The following values of density of states near the Fermi level, formation energy and density were computed for 7 crystals of space group P-43m that contain nitrogen. All calculations were performed with PBE in VASP. It is known that PBE tends to give slightly larger volumes than measured. The densities are correspondingly slightly too low.

| crystal | DOS within 0.2 eV of the Fermi level (states/eV per atom) | formation energy (eV/atom) | density (g/cm³) |
|---|---|---|---|
| TiAl3N4 | 0.522 | −1.2178 | 3.444 |
| B3SbN4 | 0.372 | 0.3917 | 5.109 |
| In4Sb3N | 0.389 | 0.1223 | 5.754 |
| GaSb3N4 | 0.431 | 0.7038 | 5.968 |
| Cu4SnN4 | 0.708 | 0.7590 | 6.410 |
| Fe4N | 1.304 | 0.2610 | 7.011 |
| Ni4N | 0.931 | 0.1970 | 7.660 |

The density of states near the Fermi level and the density are seen to rise together in most cases, so that crystals with a higher density of states near the Fermi level tend to show a higher density. Exceptions do occur. For TiAl3N4, a density of states near the Fermi level of 0.522 states/eV per atom is found together with a density of 3.444 g/cm³, and for In4Sb3N, a density of states near the Fermi level of 0.389 states/eV per atom together with a density of 5.754 g/cm³. Thus TiAl3N4 has the higher density of states near the Fermi level, but its density is lower. At one end of the range lies Fe4N, whose density of states near the Fermi level of 1.304 states/eV per atom is the highest in the table. At the other end lies B3SbN4, with 0.372 states/eV per atom. The 3 crystals that contain antimony have a mean density of states near the Fermi level of 0.397 states/eV per atom, whereas the mean for the others is 0.866 states/eV per atom.